Comparing minimum direct gap, elastic constant C33, elastic constant C12 and longitudinal speed of sound among crystals that contain lithium

Using SIESTA 5.4.2 with WC, the minimum direct gap, elastic constant C33, elastic constant C12 and longitudinal speed of sound were calculated for 10 crystals that contain lithium, and the results are gathered in the table.

```
crystal             minimum direct gap (eV)  C33 (GPa)  C12 (GPa)  longitudinal speed of sound (km/s)
LiNbO3 (R3c)                           3.32      230.3         59                                 6.6
LiBeP (P4/nmm)                         1.56      124.4          8                                 8.0
Li2HfF6 (P-31m)                        7.68      117.1         30                                 4.8
LiBeAs (P4/nmm)                        1.43      114.6          5                                 5.7
Li2ZrF6 (P-31m)                        6.82      110.5         29                                 5.5
LiYS2 (R-3m)                           2.79       77.0         32                                 5.4
CaLiSb (P4/nmm)                        0.85       51.8         14                                 4.5
NaLiCu2Se2 (P4mm)                      0.37       49.3         10                                 3.7
Li2HgSiSe4 (I-42m)                     1.49       41.3         42                                 3.3
CsLi3S2 (P-3m1)                        2.86        8.6          8                                 2.7
```

- Looking down the table, the crystals with a higher elastic constant C33 mostly show a higher longitudinal speed of sound as well.
- Li2HfF6 does not fit this tendency: its elastic constant C33 is higher than that of Li2ZrF6 (117.1 GPa against 110.5 GPa), yet its longitudinal speed of sound is lower (4.8 km/s against 5.5 km/s).
- The longitudinal speed of sound spans from 2.7 km/s for CsLi3S2 up to 8.0 km/s for LiBeP.